This entry records work function and density of states near the Fermi level of 12 films with (10-10) faces. The values were calculated with PBEsol, using CP2K. These calculations used structures relaxed previously with r2SCAN.

```
crystal         crystal structure    film  work function (eV)  DOS within 0.2 eV of the Fermi level (states/eV per atom)
BaMg2(10-10)             P6_3/mmc   5.7 Å                 2.2                                                      0.856
CaMg2(10-10)             P6_3/mmc  16.2 Å                 3.1                                                      0.680
ScOs2(10-10)             P6_3/mmc   8.9 Å                 3.6                                                      1.160
Ta2C(10-10)             CdI2 type  13.4 Å                 3.7                                                      0.636
Zr2TaC3(10-10)              P-3m1   8.4 Å                 3.8                                                      0.393
ZrAl2(10-10)             P6_3/mmc  13.7 Å                 3.9                                                      0.495
RhPb(10-10)                P6/mmm  18.0 Å                 4.1                                                      0.577
NbMo2(10-10)                P-3m1   7.7 Å                 4.1                                                      0.828
Ta2NbP3(10-10)              P-62m   9.9 Å                 4.5                                                      0.416
NiAs(10-10)             NiAs type   9.4 Å                 4.9                                                      0.706
WB3(10-10)                   R-3m   6.0 Å                 5.4                                                      0.372
InAuO2(10-10)                R-3m   4.8 Å                 5.6                                                      0.958
```

Across these crystals, the density of states near the Fermi level showed no clear dependence on the work function.